Calculations with LDA in CP2K supplied the longitudinal speed of sound, elastic constant C44 and density of states near the Fermi level shown below for 6 crystals of two elements.

```
crystal	longitudinal speed of sound (km/s)	C44 (GPa)	DOS within 0.2 eV of the Fermi level (states/eV per atom)
Ge3Sn (P-4m2)	4.6	52.91	0.0
InC (rock salt)	5.6	60.44	0.5
ZrC (rock salt)	8.5	162.59	0.2
GaTe (rock salt)	3.7	19.50	0.4
LaZn (CsCl type)	3.7	37.15	1.0
FeCo (WC type)	7.5	127.56	1.7
```

The values give no sign of a systematic link between the longitudinal speed of sound and the density of states near the Fermi level. Of the crystals listed, FeCo has the highest density of states near the Fermi level, at 1.7 states/eV per atom, and Ge3Sn the lowest, at 0.0 states/eV per atom.